**Calculated mean nearest-neighbour distance and surface energy of films that contain ruthenium**

The table lists the mean nearest-neighbour distance and surface energy of 6 films that contain ruthenium. The values were calculated with PET-MAD-S 1.6+D3(BJ) in UPET 0.3.1.

| crystal | crystal structure | film | mean nearest-neighbour distance (Å) | surface energy (J/m²) |
|---|---|---|---|---|
| Al4RuOs(100) | C2/m | 8.4 Å | 2.5734 | 2.13 |
| RuP3(001) | P-1 | 10.9 Å | 2.2194 | 2.03 |
| GaRu2P(100) | P2_1 | 9.4 Å | 2.3224 | 2.64 |
| RuGe(001) | P2_13 | 12.0 Å | 2.4611 | 2.28 |
| Ru2SiGe(100) | P2_1 | 4.8 Å | 2.4307 | 2.27 |
| RuSi(001) | P2_13 | 9.4 Å | 2.4033 | 2.77 |

The surface energy ranges from 2.03 J/m² for RuP3(001) to 2.77 J/m² for RuSi(001). Knowing the mean nearest-neighbour distance of a crystal in this table says little about its surface energy.